Minimum direct gaps of crystals that contain phosphorus

Below you will find 14 crystals that contain phosphorus, together with their minimum direct gaps. These numbers were calculated using GPAW and GLLB-SC. Note for beginners: the structures were not relaxed with the same method. That step was done beforehand with PBE. The mean atomic mass in the table is not a result of the calculations. It follows directly from the chemical formula.

```
crystal	minimum direct gap (eV)	mean atomic mass (u)
Ga7InAs7P (Cm)	0.43	72.4
ZnSnAsP (I2_12_12_1)	0.60	72.5
GaInAsP (Pmn2_1)	0.83	72.6
Ga4As3P (Amm2)	0.99	66.8
CaGa2P2 (P6_3/mmc)	1.21	48.3
BPC2 (P222_1)	1.23	16.5
Al4SbAsP2 (Pmm2)	1.41	45.8
GaP (wurtzite)	2.14	50.3
AlGa2P3 (P3m1)	2.96	43.2
BP (wurtzite)	3.35	20.9
K4BeP2 (R-3m)	3.53	32.5
AlP (wurtzite)	3.88	29.0
Li2TaPO6 (P4/m)	4.90	32.2
PBrF4 (P4/nmm)	5.40	31.1
```

The minimum direct gap ranges from 0.43 eV for Ga7InAs7P up to 5.40 eV for PBrF4. The minimum direct gap and the mean atomic mass tend to move in opposite directions in this table, although not without exception. Compared with BPC2, K4BeP2 has the larger minimum direct gap (3.53 eV against 1.23 eV), yet its mean atomic mass of 32.5 u is higher than the 16.5 u of BPC2. Splitting the table in two is useful here: the 5 crystals that contain arsenic average 0.85 eV in minimum direct gap, and the others average 3.18 eV.